### Results for films with (101) faces: surface energy and mean nearest-neighbour distance

This page gives calculated surface energy and mean nearest-neighbour distance for 10 films with (101) faces. The calculations were done in SevenNet at the SevenNet-0 level.

```
crystal        crystal structure    film  surface energy (J/m²)  mean nearest-neighbour distance (Å)
SrCo2P2(101)              I4/mmm  10.6 Å                   0.79                                2.366
Cu2HgI4(101)               I-42m  16.7 Å                   0.07                                2.620
Ni2B(101)                 I4/mcm   8.1 Å                   1.96                                2.050
La2BiO2(101)              I4/mmm   3.9 Å                   0.65                                2.453
BaCu2As2(101)             I4/mmm   3.9 Å                   0.52                                2.568
Co2B(101)                 I4/mcm   4.8 Å                   2.46                                2.043
SiO2(101)                 rutile   4.5 Å                   0.61                                1.606
LaMn2Si2(101)             I4/mmm   7.5 Å                   1.26                                2.395
CoNiSi4(101)              P4/mmm   6.2 Å                   0.91                                2.287
SiGePb4(101)              P4/mmm   8.3 Å                   0.26                                3.029
```

Co2B(101) comes out with the highest surface energy, at 2.46 J/m², while Cu2HgI4(101) has the lowest surface energy, at 0.07 J/m². On the whole, the surface energy and the mean nearest-neighbour distance move in opposite directions: a higher surface energy tends to come with a smaller mean nearest-neighbour distance. The trend breaks for LaMn2Si2(101) and SiO2(101). LaMn2Si2(101) has a surface energy of 1.26 J/m² and SiO2(101) one of 0.61 J/m², yet the mean nearest-neighbour distance is 2.395 Å for LaMn2Si2(101) and 1.606 Å for SiO2(101), so larger for LaMn2Si2(101).